Crystals that contain thorium: minimum optical phonon frequency, elastic constant C13 and elastic constant C12

For 9 crystals that contain thorium, the minimum optical phonon frequency, elastic constant C13 and elastic constant C12 listed here come from calculations with PET-MAD-S 1.6, carried out in UPET.

```
crystal,min. optical phonon at Γ (cm⁻¹),C13 (GPa),C12 (GPa)
Th2Al (I4/mcm),59,38.3,50.1
Th2Ag (I4/mcm),57,47.1,61.7
ThZn2 (P6/mmm),98,50.6,41.0
Th2Sn (I4/mcm),38,50.7,49.0
Th3Al2 (P4/mbm),47,57.0,37.4
ThCd3 (P6_3/mmc),19,57.3,160.2
ThGeSe (I4/mmm),68,58.7,59.9
ThCu2Ge2 (P4/nmm),26,87.5,80.5
ThCu2Si2 (P4/nmm),35,92.2,75.6
```

- There is a general trend linking the two properties. Crystals whose elastic constant C12 is higher mostly have a minimum optical phonon frequency that is lower.
- The comparison between ThGeSe and Th3Al2 breaks the pattern. The elastic constant C12 is 59.9 GPa for ThGeSe and 37.4 GPa for Th3Al2, but the minimum optical phonon frequency of ThGeSe, 68 cm⁻¹, is higher than the 47 cm⁻¹ found for Th3Al2.
- The minimum optical phonon frequency spans a range from 19 cm⁻¹ for ThCd3 up to 98 cm⁻¹ for ThZn2.